**Point defects in crystals that contain boron: gap between filled and empty levels and maximum atomic spin moment**

Here we compare 7 point defects in crystals that contain boron by their gap between filled and empty levels and maximum atomic spin moment. All values come from calculations with PBEsol in CP2K.

```
crystal   crystal structure                                     defect  gap between filled and empty levels (eV)  max. spin moment of an atom (μB)
LaB2ClO4                P-1                 Co-doped, cell of 32 atoms                                     0.495                              2.80
NaBF4                  Cmcm  F vacancy (site 1 of 2), cell of 35 atoms                                     1.760                              0.83
B3P2N                Cmc2_1                  O-doped, cell of 48 atoms                                     0.129                              0.63
Li3BS3                 Pnma                 Ge-doped, cell of 28 atoms                                     0.485                              0.49
AgBC4N4               P-43m                 As-doped, cell of 40 atoms                                     0.343                              0.43
BSbO4                   I-4          Li interstitial, cell of 25 atoms                                     0.052                              0.36
TlBS3                P2_1/c                                   12.5% Si                                     0.062                              0.35
```

- The smallest maximum atomic spin moment belongs to TlBS3 with 12.5% Si (0.35 μB), the largest maximum atomic spin moment to Co-doped LaB2ClO4 (2.80 μB).
- Crystals with a larger gap between filled and empty levels mostly have a larger maximum atomic spin moment as well.
- The tendency does not hold for the F vacancy in NaBF4 and Co-doped LaB2ClO4. Although the F vacancy in NaBF4 has a larger gap between filled and empty levels (1.760 eV against 0.495 eV), its maximum atomic spin moment is smaller than that of Co-doped LaB2ClO4 (0.83 μB against 2.80 μB).